**Calculated bulk modulus and longitudinal speed of sound of crystals that contain iridium**

We report the bulk modulus and longitudinal speed of sound of 7 crystals that contain iridium, calculated at the PBEsol level with Quantum ESPRESSO. Unlike the other columns, the mean atomic mass comes from the formula alone.

| crystal | structure | bulk modulus (GPa) | mean atomic mass (u) | longitudinal speed of sound (km/s) |
|---|---|---|---|---|
| Al2Ir | P-62m | 183.3 | 82.1 | 5.54 |
| Sc3Ag2Ir | P-3m1 | 118.3 | 90.5 | 4.51 |
| LaIr2 | cubic Laves | 194.8 | 174.5 | 4.33 |
| LiIn2Ir | Heusler | 118.6 | 107.2 | 4.07 |
| TaCu2Ir | P4/mmm | 229.4 | 125.1 | 4.51 |
| Cu3Ir | Cu3Au type | 223.1 | 95.7 | 4.86 |
| Al4Rh3Ir | Im-3m | 221.6 | 76.1 | 6.13 |

We find the lowest longitudinal speed of sound for LiIn2Ir, 4.07 km/s, and the highest for Al4Rh3Ir, 6.13 km/s. Crystals with a higher mean atomic mass tend to have a lower longitudinal speed of sound. Compared with LiIn2Ir, LaIr2 has a higher mean atomic mass (174.5 u versus 107.2 u) and yet a higher longitudinal speed of sound (4.33 km/s versus 4.07 km/s).